Crystals that contain carbon: volume per atom and density of states near the Fermi level

Here are 13 crystals that contain carbon with their volume per atom and density of states near the Fermi level. These values come from PBE calculations run in SIESTA 5.4.2.

```
crystal,structure,volume per atom (Å³),DOS within 0.2 eV of the Fermi level (states/eV per atom)
La3InC,Pm-3m,29.215,0.728
V2AlC,P6_3/mmc,12.110,0.575
TaNbCN,Pmm2,11.290,0.545
K4Cd2CS2,P4/mmm,27.933,0.512
NbW4C5,I4/mmm,10.707,0.474
TaWC2,P-3m1,11.180,0.465
LaC2,I4/mmm,17.104,0.340
Zn3FeC4,Immm,10.231,0.312
TaMoCN,P3m1,10.848,0.276
Si2GeSnC2,Imm2,15.463,0.276
Si2C,P3m1,13.102,0.181
TiC,P6_3/mmc,12.172,0.128
Li6CS,P-6m2,12.651,0.111
```

Density of states near the Fermi level and volume per atom don't seem to be connected in any obvious way here.

PBE usually gives volumes slightly larger than measured, and so densities slightly too low.